For 9 films with (010) faces, the following table gives the ionisation energy and minimum direct gap. All values were calculated with HSE06@PBE, using GPAW. The geometries were not relaxed with the method used here but beforehand with PBEsol.

| crystal | crystal structure | film | ionisation energy (eV) | minimum direct gap (eV) |
|---|---|---|---|---|
| Al2GaP3(010) | Imm2 | 11.6 Å | 6.02 | 2.517 |
| Ge3Sn3Te3SeS2(010) | Cm | 18.6 Å | 4.70 | 0.775 |
| PbSO3(010) | P2_1/m | 8.0 Å | 6.81 | 3.756 |
| Ga4Sb2AsP(010) | Cm | 10.3 Å | 5.09 | 1.360 |
| Ge2PNO(010) | Cc | 12.4 Å | 6.22 | 2.256 |
| Mg3ZnO4(010) | C2/m | 4.5 Å | 5.63 | 2.333 |
| ZrO2(010) | P2_1/c | 7.8 Å | 4.82 | 3.523 |
| ZrGeO4(010) | Cmmm | 6.7 Å | 8.84 | 3.690 |
| GeSnN2(010) | Ima2 | 3.8 Å | 5.45 | 1.972 |

As a rule, though not always, the crystals whose ionisation energy is higher are also those whose minimum direct gap is larger. Compare Ge2PNO(010) with ZrO2(010). The ionisation energy of Ge2PNO(010) is 6.22 eV, that of ZrO2(010) 4.82 eV, and yet the minimum direct gap of Ge2PNO(010) (2.256 eV) is smaller than that of ZrO2(010) (3.523 eV).